# Crystals of space group P3m1: calculated minimum direct gaps

The table lists the minimum direct gaps of 16 crystals of space group P3m1, calculated at the PBEsol+D3 level with GPAW 26.7.0. The geometries used here were obtained from an earlier relaxation with PBE+D3(BJ). The mean atomic mass listed in the table is derived from the composition rather than from the calculations. Calculations of this sort leave open whether all the crystals can be produced, as some of them have not been realised beyond theory.

\begin{tabular}{lrr}
\hline
crystal & minimum direct gap (eV) & mean atomic mass (u) \\
\hline
In4Se3S & 0.275 & 91.03 \\
In8Se5S3 & 0.270 & 88.10 \\
GaInSe2 & 0.259 & 85.62 \\
In2SeS & 0.349 & 85.17 \\
Ga4Te2SeS & 0.455 & 80.64 \\
SnSeS & 0.875 & 76.58 \\
Sn2SeS3 & 1.019 & 68.76 \\
Ga4Se3S & 0.815 & 68.48 \\
GaIn3S4 & 0.673 & 67.80 \\
Ga8Se5S3 & 0.791 & 65.55 \\
CuSbPCl & 0.775 & 62.93 \\
Ga2SeS & 0.957 & 62.62 \\
Al4Te2SeS & 1.222 & 59.27 \\
Al4Se3S & 2.077 & 47.11 \\
Al8Se5S3 & 2.136 & 44.18 \\
Al2SeS & 2.278 & 41.25 \\
\hline
\end{tabular}

The minimum direct gap generally runs counter to the mean atomic mass, being smaller in crystals whose mean atomic mass is higher. One departure from the trend concerns Sn2SeS3 and CuSbPCl: the mean atomic mass of Sn2SeS3 is higher (68.76 u versus 62.93 u), yet its minimum direct gap (1.019 eV) is larger than that of CuSbPCl (0.775 eV). Similarly, SnSeS and GaIn3S4 depart from the trend: although the mean atomic mass of SnSeS is higher (76.58 u compared with 67.80 u), its minimum direct gap is larger (0.875 eV versus 0.673 eV). Descending one group of the periodic table, as in Al4Se3S 2.077 eV, Ga4Se3S 0.815 eV, In4Se3S 0.275 eV, the minimum direct gap falls monotonically.